Results for crystals that contain arsenic: density and mean nearest-neighbour distance

The table below gives the density and mean nearest-neighbour distance of 15 crystals that contain arsenic, as calculated with LDA in CP2K 2026.2.

```
crystal            density (g/cm³)  mean nearest-neighbour distance (Å)
B12AsP (R3m)                 3.211                               1.7588
AsP (P2_1)                   4.589                               2.3582
Y2AsPO8 (I-4m2)              4.714                               1.7233
AlGaB2As4 (P-42m)            4.967                               2.1934
AlGa2SbAs2 (P3m1)            5.023                               2.4646
CuAsS (Pnma)                 5.096                               2.2490
AlGaIn2As4 (R3m)             5.221                               2.4808
In2AsP (Cm)                  5.307                               2.5521
ZnSnAs2 (I-42d)              5.708                               2.4705
ScAsTeSe2 (R3m)              5.724                               2.6917
In4SbAs3 (Amm2)              5.737                               2.6393
Ga4AsN3 (Cm)                 6.034                               2.0136
MnAsTe3 (C2/m)               6.473                               2.6105
AlIn4Sb4As (P4mm)            6.620                               2.8306
BiAs3Te5Se (Cm)              6.831                               2.7016
```

Where the mean nearest-neighbour distance is larger, the density is mostly higher too. This does not hold for AlGaIn2As4 and Ga4AsN3. The mean nearest-neighbour distance of AlGaIn2As4 is larger (2.4808 Å against 2.0136 Å), but its density is lower, at 5.221 g/cm³ against 6.034 g/cm³. The mean nearest-neighbour distance is largest for AlIn4Sb4As (2.8306 Å) and smallest for Y2AsPO8 (1.7233 Å).